Calculated density of states near the Fermi level and distance to the site's neighbours of point defects in crystals that contain selenium

For 14 point defects in crystals that contain selenium, the density of states near the Fermi level and distance to the site's neighbours given below were obtained from rev-vdW-DF2 calculations carried out in VASP.

| crystal | crystal structure | defect | DOS within 0.4 eV of the Fermi level (states/eV per atom) | mean distance to neighbours (Å) |
|---|---|---|---|---|
| PtSnSe4 | P-3m1 | Ga-doped, cell of 24 atoms | 0.22 | 2.6415 |
| PtSe2 | CdI2 type | Te-doped, cell of 27 atoms | 0.31 | 2.7859 |
| Hf4TeSe7 | P3m1 | I-doped, cell of 36 atoms | 0.25 | 2.9807 |
| TiMoSe4 | P-6m2 | Ta-doped, cell of 24 atoms | 0.47 | 2.5879 |
| HfMoTeSe3 | P3m1 | Ta-doped, cell of 24 atoms | 0.53 | 2.6107 |
| ZrMoTe2Se2 | P3m1 | 25% Sb | 0.48 | 3.0527 |
| Pt5Se3S7 | P3m1 | 20% Fe | 0.35 | 2.3778 |
| Ti2TaMoSe8 | Pmm2 | Hf-doped, cell of 24 atoms | 0.51 | 2.6381 |
| HfTiSe4 | P-3m1 | 25% Cl | 0.45 | 2.6221 |
| NbMo3Se4S4 | Pm | 12.5% Sb | 0.28 | 2.8847 |
| ZrHfTeSe3 | P3m1 | As-doped, cell of 24 atoms | 0.25 | 2.6735 |
| NbWSe2S2 | P3m1 | Bi-doped, cell of 24 atoms | 0.54 | 2.7350 |
| TaMoSe2S2 | P-6m2 | Fe-doped, cell of 24 atoms | 0.28 | 2.3537 |
| VWSe2S2 | P3m1 | 12.5% P | 0.35 | 2.3218 |

No crystal in the table exceeds the density of states near the Fermi level of Bi-doped NbWSe2S2 (0.54 states/eV per atom), and none falls below that of Ga-doped PtSnSe4 (0.22 states/eV per atom). The density of states near the Fermi level shows no systematic dependence on the distance to the site's neighbours for these crystals.